The table below lists the band gaps of 9 crystals of space group P-3m1, calculated with r2SCAN+D4 in VASP. The crystal structures used here had been relaxed beforehand with PBEsol. The mean atomic mass is not a calculated result. It follows directly from the chemical formula.

```
crystal,band gap (eV),mean atomic mass (u)
Mg2ZnO3,3.854,27.00
Sr2MgH6,3.297,22.84
SrMg2N2,2.446,32.85
BaAg2S2,1.341,83.44
Ca3Sb2,0.626,72.75
Mg3Sb2,0.509,63.29
BaCd2Sb2,0.256,121.13
EuMg2Bi2,0.000,123.71
AlGaIn2O4,0.000,48.79
```

Among the crystals that contain magnesium, 5 in number, the mean band gap is 2.021 eV, against 0.556 eV among the others. Sorting the table by band gap shows the mean atomic mass mostly decreasing as the band gap increases. BaAg2S2 goes against the trend when set beside AlGaIn2O4. Its band gap is larger, 1.341 eV against 0.000 eV, while its mean atomic mass is higher, 83.44 u against 48.79 u.